Values of band gap, electron affinity and ionisation energy for 17 films with (11-20) faces follow. They were calculated with PBE in CP2K. The crystal structures had been relaxed with PBEsol before these calculations.

```
crystal             crystal structure    film  band gap (eV)  electron affinity (eV)  ionisation energy (eV)
SrCaO2(11-20)                   P-6m2   6.8 Å            1.1                    1.01                     2.1
La2ScAlO6(11-20)                  R-3  11.1 Å            3.7                    2.19                     5.9
CaAlInO4(11-20)                   R3m   5.1 Å            1.7                    3.28                     5.0
PbHCl(11-20)                 P6_3/mmc   7.8 Å            1.0                    3.40                     4.4
Al2CS(11-20)                     P3m1   3.4 Å            1.8                    3.46                     5.3
Zn2TeS(11-20)                     R3m   6.1 Å            1.8                    3.68                     5.5
GaAlAs2(11-20)                    R3m   4.0 Å            1.7                    3.75                     5.5
AlGaCu2O4(11-20)                P-3m1   5.8 Å            0.9                    3.77                     4.7
Al2AsP(11-20)                    P3m1   3.9 Å            2.1                    3.79                     5.9
Li2TaNbO6(11-20)                  R-3  10.3 Å            3.2                    3.98                     7.1
Al2Ga3Sb5(11-20)                  R3m   8.7 Å            0.6                    4.04                     4.7
AlGaInP3(11-20)                  P3m1   7.9 Å            1.4                    4.10                     5.5
Al3As2P(11-20)                   P3m1   7.9 Å            1.2                    4.38                     5.6
Al2PN(11-20)                      R3m   8.6 Å            0.7                    4.42                     5.1
In2SbP(11-20)                     R3m   6.6 Å            0.3                    4.52                     4.8
ZnCdO2(11-20)                     R3m   5.0 Å            1.1                    4.56                     5.7
Al2Ga2InAs5(11-20)                R3m   6.1 Å            0.3                    4.82                     5.1
```

A larger band gap tends to go with a higher ionisation energy, with some exceptions. The trend does not hold for SrCaO2(11-20) and Al2Ga2InAs5(11-20). SrCaO2(11-20) has the larger band gap, 1.1 eV against 0.3 eV, but its ionisation energy is lower, 2.1 eV against 5.1 eV.